The table lists the transverse speed of sound, elastic constant C44 and minimum direct gap of 17 crystals that contain selenium, calculated with PBE in the unnamed plane-wave code.

```
crystal,transverse speed of sound (km/s),C44 (GPa),minimum direct gap (eV)
MgSe (rock salt),3.178,42,2.4
CaTiSeO2 (P3m1),2.961,59,1.4
Zr4SeS7 (R3m),2.623,24,0.4
AlCuSe2 (I-42d),2.490,39,0.8
ZnAl2Se4 (I-4),2.410,34,2.2
Sn4SeS7 (R3m),2.356,22,1.0
Zn6Te2SeS3 (P31m),2.354,22,0.7
Zn6TeSe4S (P3m1),2.287,22,0.3
Zn3Cd3TeSe3S2 (P31m),1.959,17,0.9
ZnCd2Se2S (I-4m2),1.951,27,0.8
Zn3Cd3Se5S (P3m1),1.944,16,0.7
Mg3Cd3Se5S (P3m1),1.926,14,1.1
ZnCdSe2 (R3m),1.926,17,0.6
ZnCd3Se3S (R3m),1.870,16,0.7
MgPb2Te2Se (P-3m1),1.818,30,0.8
LiInTeSe (P3m1),1.533,7,0.5
SnSe2 (I-42d),1.172,9,1.3
```

The elastic constant C44 ranges from 7 GPa for LiInTeSe to 59 GPa for CaTiSeO2. Crystals with a higher elastic constant C44 mostly have a higher transverse speed of sound as well. MgPb2Te2Se and Zn3Cd3TeSe3S2 run counter to this tendency. The elastic constant C44 of MgPb2Te2Se (30 GPa) exceeds that of Zn3Cd3TeSe3S2 (17 GPa), whereas the transverse speed of sound of MgPb2Te2Se (1.818 km/s) is lower than that of Zn3Cd3TeSe3S2 (1.959 km/s).